Calculated band gaps for crystals that contain scandium

For 9 crystals that contain scandium I calculated the band gaps with DD-r2SCANH, using VASP, and collected the results below. These runs start from structures that r2SCAN had already relaxed. The mean atomic mass is simply taken from each formula and isn't part of the calculated results.

| crystal | structure | band gap (eV) | mean atomic mass (u) |
|---|---|---|---|
| ScAuS2 | R-3m | 2.2 | 77 |
| ScInN2 | I4_1/amd | 2.5 | 47 |
| ScAl2InN4 | P2/m | 3.2 | 34 |
| RbScO2 | P6_3/mmc | 3.6 | 41 |
| CuScO2 | P6_3/mmc | 4.1 | 35 |
| Y2ScCu3O6 | C2/m | 4.3 | 42 |
| YScV2O8 | I-4 | 4.6 | 30 |
| LaY2Sc3O9 | Cm | 5.6 | 40 |
| Na3Y2ScO6 | C2/m | 7.6 | 32 |

Na3Y2ScO6 has the largest band gap in the table at 7.6 eV, and ScAuS2 the smallest at 2.2 eV. There is a rough inverse trend. A larger band gap usually comes with a lower mean atomic mass. Y2ScCu3O6 and ScAl2InN4 go against this. Y2ScCu3O6 has the larger band gap of the two (4.3 eV against 3.2 eV), yet its mean atomic mass is higher: 42 u against 34 u. These results don't show whether each crystal can be made. Some have only been described on paper.